**Calculated electron affinity, ionisation energy and minimum direct gap for films with (110) faces that contain tin**

Using the unnamed code with r2SCAN, we calculated the electron affinity, ionisation energy and minimum direct gap for 15 films with (110) faces that contain tin. The table shows what came out.

```
crystal           crystal structure                     film  electron affinity (eV)  ionisation energy (eV)  minimum direct gap (eV)
ThPdSn(110)            half-Heusler                   14.2 Å                     3.4                   3.517                      0.2
HfTiNi2Sn2(110)              Pmn2_1                    3.8 Å                     4.1                   4.333                      0.3
Be5Sn5As4P6(110)                  –  10 Å, As at the surface                     4.6                   5.124                      0.6
Sn3TeSe3S2(110)                   –   8 Å, Te at the surface                     4.9                   5.545                      0.6
BeSnP2(110)                       –   10 Å, P at the surface                     4.7                   5.415                      0.9
BeSnAs2(110)                  I-42d                   15.8 Å                     4.5                   5.122                      1.0
GeSn4Te5(110)                    I4                   13.9 Å                     3.6                   4.564                      1.0
Sn(110)                     diamond          7.1 Å, H-capped                     3.7                   4.774                      1.2
SnSeS(110)                     Imma                    5.3 Å                     4.7                   5.941                      1.4
SnO2(110)                      Pbcn                    7.3 Å                     5.6                   7.596                      2.0
SnPbO3(110)                    Cmcm                    9.3 Å                     3.5                   5.558                      2.1
HfSnO4(110)                I4_1/amd                    9.6 Å                     4.9                   7.459                      2.6
Ba2Sn3O8(110)                  C2/m                   17.1 Å                     2.5                   5.074                      2.7
Sr2SnO4(110)                   Cmce                   13.0 Å                     2.5                   5.455                      3.0
SnSiO4(110)                  C222_1                    5.1 Å                     5.2                   8.611                      3.6
```

BeSnP2(110) and Sr2SnO4(110) have nearly the same ionisation energy (5.415 eV and 5.455 eV) but clearly different electron affinities: 4.7 eV and 2.5 eV. On the whole, the electron affinity goes up with the ionisation energy: where the ionisation energy is higher, the electron affinity tends to be larger too. The tendency does not hold everywhere. Compare Sr2SnO4(110) and HfTiNi2Sn2(110): the ionisation energy is 5.455 eV for Sr2SnO4(110) and 4.333 eV for HfTiNi2Sn2(110), while the electron affinity is 2.5 eV for Sr2SnO4(110) and 4.1 eV for HfTiNi2Sn2(110), so the electron affinity of Sr2SnO4(110) is smaller. We find a further case in SnPbO3(110) and Be5Sn5As4P6(110). With 5.558 eV, the ionisation energy of SnPbO3(110) is higher than the 5.124 eV of Be5Sn5As4P6(110), yet the electron affinity of SnPbO3(110), 3.5 eV, is smaller than that of Be5Sn5As4P6(110), 4.6 eV.